What follows are calculated phonon-limited resistivity at 300 K, electron–phonon coupling constant and c-axis Drude plasma energy for 10 crystals of three elements. I did the calculations in the unnamed plane-wave code at the r2SCAN level.

| crystal | structure | resistivity from phonons at 300 K (μΩ cm) | electron–phonon coupling λ | c-axis Drude plasma energy (eV) |
|---|---|---|---|---|
| NbVN2 | P-6m2 | 22.08 | 0.20 | 3.064 |
| Al3NiRu2 | P4/mmm | 9.79 | 0.26 | 4.413 |
| HfCu2Si2 | I4/mmm | 26.54 | 0.29 | 2.766 |
| ZrWC2 | P-6m2 | 25.99 | 0.33 | 4.297 |
| HfNiSi4 | R-3m | 33.55 | 0.39 | 4.154 |
| Hf2TaC3 | I4/mmm | 16.54 | 0.50 | 5.897 |
| Al4CuIr | I422 | 19.06 | 0.55 | 4.965 |
| HfTaC2 | R-3m | 16.74 | 0.59 | 6.587 |
| HfTa2C3 | P-3m1 | 20.87 | 0.66 | 5.894 |
| TaAlCo2 | P4/mmm | 17.14 | 1.05 | 5.447 |

TaAlCo2 comes out on top in electron–phonon coupling constant at 1.05, while NbVN2 sits at the bottom with 0.20. Where the electron–phonon coupling constant is larger, the c-axis Drude plasma energy is mostly higher as well. An exception I noticed is HfNiSi4: its electron–phonon coupling constant of 0.39 is above the 0.26 of Al3NiRu2, but its c-axis Drude plasma energy, 4.154 eV, is lower than the 4.413 eV I get for Al3NiRu2. If I take only the 4 crystals that contain tantalum, the electron–phonon coupling constant averages 0.70. The others average 0.34.